Calculated band gap, electron affinity and ionisation energy for films with (11-20) faces that contain carbon

We calculated the band gap, electron affinity and ionisation energy of 12 films with (11-20) faces that contain carbon with HSE06@PBE, using GPAW. The results are summarized in the table. These calculations start from structures that had already been relaxed with PBEsol.

| crystal | crystal structure | film | band gap (eV) | electron affinity (eV) | ionisation energy (eV) |
|---|---|---|---|---|---|
| SiC(11-20) | wurtzite | 7.7 Å, H-capped | 4.048 | 1.7 | 5.789 |
| Rb3Sr3C3S2O7F3(11-20) | – | 8 Å, S at the surface | 4.233 | 1.9 | 6.120 |
| Rb3Sr3Se2C3O7F3(11-20) | – | 8 Å, Se at the surface | 3.638 | 2.0 | 5.644 |
| SnC(11-20) | wurtzite | 8.9 Å, H-capped | 3.038 | 2.1 | 5.098 |
| ZrSiC2(11-20) | P6_3mc | 6.7 Å | 1.644 | 2.3 | 3.951 |
| Zn5Si5Te2C5S3(11-20) | – | 8 Å, Te at the surface | 1.459 | 3.5 | 4.999 |
| Zn5Si5Se2C5S3(11-20) | – | 8 Å, Se at the surface | 1.697 | 3.6 | 5.275 |
| ZnSiCS(11-20) | R3m | 9.9 Å | 1.937 | 3.6 | 5.551 |
| Si2PbC3(11-20) | P3m1 | 9.9 Å | 0.885 | 3.6 | 4.526 |
| Zn5Si5C5S3O2(11-20) | – | 8 Å, O at the surface | 1.396 | 3.7 | 5.076 |
| B2CS(11-20) | R3m | 8.7 Å | 1.448 | 3.7 | 5.158 |
| SiC3(11-20) | R3m | 5.6 Å | 1.197 | 4.4 | 5.557 |

The ionisation energy ranges from 3.951 eV for ZrSiC2(11-20) to 6.120 eV for Rb3Sr3C3S2O7F3(11-20). As a rule, the band gap is larger where the ionisation energy is higher, though the trend is not strict. The trend does not hold for SiC3(11-20) and SnC(11-20). Although SiC3(11-20) has a higher ionisation energy (5.557 eV versus 5.098 eV), its band gap is smaller, at 1.197 eV compared with 3.038 eV. Zn5Si5C5S3O2(11-20) and ZrSiC2(11-20) likewise depart from the pattern. The ionisation energy is higher for Zn5Si5C5S3O2(11-20) (5.076 eV) than for ZrSiC2(11-20) (3.951 eV), whereas the band gap is smaller for Zn5Si5C5S3O2(11-20) (1.396 eV) than for ZrSiC2(11-20) (1.644 eV). Compare SnC(11-20) (ionisation energy 5.098 eV, band gap 3.038 eV) with Zn5Si5C5S3O2(11-20) (ionisation energy 5.076 eV, band gap 1.396 eV): the first property is nearly equal, the second is not.